This brief records the maximum atomic spin moment and volume per atom calculated for 9 crystals of space group Cmm2. All values came from PBEsol calculations run in the unnamed code.

```
crystal	max. spin moment of an atom (μB)	volume per atom (Å³)
KEuZn5Pd5	6.7	17.612
TiNb2VO8	1.5	10.945
MnW	1.5	13.385
HfV2WO8	1.3	10.852
TaNb2VO8	1.5	11.299
HfTi2TaO8	0.4	11.272
MnCu3Se2S2	2.1	19.772
Mn4Ni7Pt5	3.3	12.412
KEuCu5Pd5	6.6	16.521
```

Across the table, the volume per atom ranged from 10.852 Å³ for HfV2WO8 to 19.772 Å³ for MnCu3Se2S2. A larger maximum atomic spin moment tended to go with a larger volume per atom. Against this, KEuCu5Pd5 had a larger maximum atomic spin moment than MnCu3Se2S2 (6.6 μB and 2.1 μB), while its volume per atom was smaller (16.521 Å³ and 19.772 Å³). The mean volume per atom was 11.092 Å³ for the 4 crystals that contain oxygen and 15.940 Å³ for all other entries.